Computed density of states near the Fermi level and mean nearest-neighbour distance of films with (0001) faces

For 10 films with (0001) faces, the density of states near the Fermi level and mean nearest-neighbour distance were computed with PBEsol in VASP. The table shows them.

| crystal | crystal structure | film | DOS within 0.2 eV of the Fermi level (states/eV per atom) | mean nearest-neighbour distance (Å) |
|---|---|---|---|---|
| Sc(0001) | hcp | 15.3 Å | 2.4 | 3.132 |
| ZrHfTi6(0001) | – | 9 Å, Zr at the surface | 1.6 | 2.751 |
| Ti(0001) | P6/mmm | 10.3 Å | 1.3 | 2.670 |
| Fe3Mo(0001) | P6_3/mmc | 8.1 Å | 1.1 | 2.443 |
| Ru(0001) | – | 13 Å, Ru at the surface | 1.0 | 2.584 |
| Li(0001) | R-3m | 14.9 Å | 0.5 | 3.002 |
| Mg(0001) | R-3m | 20.8 Å | 0.4 | 3.160 |
| Ga2InAu2(0001) | – | 13 Å, Ga at the surface | 0.4 | 2.618 |
| Cu2Ag3(0001) | – | 12 Å, Cu at the surface | 0.3 | 2.682 |
| Cd(0001) | hcp | 5.6 Å | 0.3 | 2.941 |

Sorting by density of states near the Fermi level does not sort the mean nearest-neighbour distance in any recognizable way.